The table lists the bulk modulus, formation energy and longitudinal speed of sound of 9 crystals that contain carbon, calculated with PBE in CP2K.

```
crystal          bulk modulus (GPa)  formation energy (eV/atom)  longitudinal speed of sound (km/s)
Ge3C (Pmn2_1)                 88.42                       0.455                                5.78
Si2Ge5C (P-42m)               80.57                       0.331                                5.89
Ta3WC4 (Pm-3m)               338.17                      −0.516                                6.59
VWC2 (P-6m2)                 274.48                      −0.215                                6.64
WC (WC type)                 392.76                      −0.245                                7.07
ZrTaC2 (P4/mmm)              278.05                      −0.828                                7.32
Si2CO6 (C2)                   84.50                      −2.039                                7.78
LaYB4C4 (P4/m)               166.98                      −0.452                                8.14
ZrTiC2 (P4/mmm)              229.79                      −0.828                                8.84
```

Ge3C sits at the bottom in longitudinal speed of sound with 5.78 km/s. ZrTiC2 sits at the top with 8.84 km/s. In most cases, the longitudinal speed of sound is lower where the formation energy is higher. WC runs against this: its formation energy is higher than that of Ta3WC4 (−0.245 eV/atom against −0.516 eV/atom), yet its longitudinal speed of sound is higher (7.07 km/s against 6.59 km/s).